### Distance to the site's neighbours and substitution energy of chlorine-doped crystals

The values in this table are calculated distance to the site's neighbours and substitution energy for 16 chlorine-doped crystals, obtained with PBE+D3(BJ) as implemented in VASP 6.6.1.

```
crystal      crystal structure                      defect  mean distance to neighbours (Å)  substitution energy (eV)
WS2                   P6_3/mmc  Cl-doped, cell of 24 atoms                            2.516                     1.647
Al4Se3S                   P3m1  Cl-doped, cell of 32 atoms                            2.608                     0.945
WMoSe2S2                  P3m1  Cl-doped, cell of 24 atoms                            2.510                     0.781
W2Mo2SeS7                 P3m1  Cl-doped, cell of 48 atoms                            2.498                     0.711
Pt2TeSeS2                 P3m1  Cl-doped, cell of 24 atoms                            2.582                     0.467
NbW2MoSe8                 Pmm2  Cl-doped, cell of 24 atoms                            2.472                     0.295
HfTeS                     P3m1  Cl-doped, cell of 27 atoms                            2.674                     0.282
HgS                     P3_221  Cl-doped, cell of 24 atoms                            2.674                     0.269
ZrHfSe2S2                 P3m1  Cl-doped, cell of 24 atoms                            2.670                     0.025
Zr2Pt3Se8S2              P-3m1  Cl-doped, cell of 45 atoms                            2.720                    -0.162
BiSb3Te3Se3                R3m  Cl-doped, cell of 30 atoms                            3.088                    -0.194
Ga4TeSe3                  P3m1  Cl-doped, cell of 32 atoms                            2.587                    -0.223
Sb2Te2Se                  C2/m  Cl-doped, cell of 30 atoms                            3.156                    -0.428
ZrTeSe                   P-3m1  Cl-doped, cell of 24 atoms                            2.688                    -0.504
HfSeS                    P-6m2  Cl-doped, cell of 24 atoms                            2.660                    -1.057
NbInTe2Se2                P2/m  Cl-doped, cell of 24 atoms                            2.785                    -1.097
```

The distance to the site's neighbours is largest for Cl-doped Sb2Te2Se (3.156 Å) and smallest for Cl-doped NbW2MoSe8 (2.472 Å). Where the substitution energy is higher, the distance to the site's neighbours is mostly smaller. Compare Cl-doped Zr2Pt3Se8S2 and Cl-doped HfSeS: the substitution energy is -0.162 eV for Cl-doped Zr2Pt3Se8S2 and -1.057 eV for Cl-doped HfSeS, while the distance to the site's neighbours is 2.720 Å and 2.660 Å. So the crystal with the higher substitution energy here has the larger distance to the site's neighbours. Splitting the table gives a mean distance to the site's neighbours of 2.499 Å for the 4 crystals that contain tungsten and 2.741 Å for all others. Only neutral defects are considered. Atoms removed or added are exchanged with the pure elements.